Each row holds one of 6 crystals of space group Pmm2, with its density and net spin moment per atom as calculated by PBEsol in VASP.

<table>
<tr><th>crystal</th><th>density (g/cm³)</th><th>net moment per atom (μB)</th></tr>
<tr><td>MgCrPCl</td><td>2.683</td><td>1.000</td></tr>
<tr><td>Zr2HfVN4</td><td>8.833</td><td>0.134</td></tr>
<tr><td>ZnFeCo2Ni4</td><td>9.153</td><td>0.962</td></tr>
<tr><td>Fe4Ni2PdPt</td><td>11.008</td><td>1.619</td></tr>
<tr><td>Mn2Ni3Pd2Pt</td><td>11.404</td><td>1.152</td></tr>
<tr><td>MnCoPt6</td><td>18.585</td><td>0.884</td></tr>
</table>

We see no clear link between the net spin moment per atom and the density across this table. Zr2HfVN4 shows the smallest net spin moment per atom (0.134 μB), while Fe4Ni2PdPt shows the largest (1.619 μB).